# Calculated density and mean nearest-neighbour distance of crystals that contain selenium

This table contains density and mean nearest-neighbour distance of 9 crystals that contain selenium, computed at the r2SCAN+D3(BJ) level with the unnamed code.

```
crystal            density (g/cm³)  mean nearest-neighbour distance (Å)
BeCu2GeTeSe3 (P1)              5.6                                 2.32
HfTaTe2Se2 (Cm)                8.2                                 2.68
Sb2Se3 (C2/m)                  5.7                                 2.62
Bi2TeSe2 (C2/m)                7.5                                 2.93
BiSbSe3 (C2/m)                 6.6                                 2.68
GaAgSe2 (I-42d)                5.7                                 2.47
H2SeC10O2F4 (P-1)              2.3                                 1.32
Cd5Te2Se2S (R3m)               5.6                                 2.66
TiPtSe2S2 (Pm)                 6.3                                 2.41
```

Of the listed crystals, HfTaTe2Se2 has the highest density, at 8.2 g/cm³, and H2SeC10O2F4 the lowest, at 2.3 g/cm³. In general, the density is higher where the mean nearest-neighbour distance is larger.

An exception is seen for Cd5Te2Se2S and TiPtSe2S2: Cd5Te2Se2S has the larger mean nearest-neighbour distance of the two (2.66 Å against 2.41 Å), yet its density is lower (5.6 g/cm³ against 6.3 g/cm³). A similar mean nearest-neighbour distance, 2.68 Å for HfTaTe2Se2 and 2.66 Å for Cd5Te2Se2S, is accompanied by a clearly different density: 8.2 g/cm³ and 5.6 g/cm³ respectively. Among the listed crystals, 4 contain tellurium. Their mean density is 6.7 g/cm³, compared with 5.3 g/cm³ for the rest.